Summary of band gap and effective electron mass for crystals of space group P3m1

The band gap and effective electron mass of 6 crystals of space group P3m1 were calculated with SIESTA at the PBEsol+D3 level and are collected in the table.

| crystal | band gap (eV) | electron mass (mₑ) |
|---|---|---|
| CdPbI4 | 1.825 | 0.43 |
| Al2InP3 | 1.132 | 0.33 |
| Ga3AlN4 | 2.381 | 0.20 |
| MgCd2S3 | 1.720 | 0.17 |
| Al2InAs3 | 0.951 | 0.07 |
| Al2InSb3 | 0.785 | 0.06 |

Crystals with a larger effective electron mass tend to have a larger band gap as well. One exception is CdPbI4, whose effective electron mass of 0.43 mₑ is larger than the 0.20 mₑ of Ga3AlN4, whilst its band gap, 1.825 eV, is smaller than 2.381 eV. Of the crystals listed, 3 contain indium. Their mean band gap is 0.956 eV, compared with 1.975 eV for the rest. The band gaps here are from PBEsol+D3, which usually underestimates them relative to measurement.